### Mean nearest-neighbour distance and ionisation energy of sheets that contain selenium

We calculate the mean nearest-neighbour distance and ionisation energy of 14 sheets that contain selenium. We use PBE+D3(BJ) and run the calculations in VASP. The table below shows the results.

| crystal | form | mean nearest-neighbour distance (Å) | ionisation energy (eV) |
|---|---|---|---|
| Re3Se4Cl | 2 layers | 2.48 | 6.25 |
| Pt3Se4S2 | single layer | 2.45 | 5.88 |
| GaInSeS | single layer | 2.51 | 5.78 |
| Bi4Se3S3 | 2 layers | 2.81 | 5.78 |
| InBiSe3 | single layer | 2.77 | 5.71 |
| GeSnSe2S2 | 3 layers | 2.53 | 5.71 |
| ZrHf3Se4S4 | 2 layers | 2.58 | 5.69 |
| ZrHf2Se4S2 | 2 layers | 2.60 | 5.62 |
| InSe | 3 layers | 2.66 | 5.52 |
| ZrHfSe4 | single layer | 2.67 | 5.48 |
| Al2TeSe | 2 layers | 2.55 | 5.30 |
| ReSeS | single layer | 2.45 | 5.27 |
| MoSe2 | 2 layers | 2.53 | 5.04 |
| GaSbTeSe2 | 2 layers | 2.76 | 5.00 |

Compare the mean nearest-neighbour distance with the ionisation energy. No clear trend links them in this set.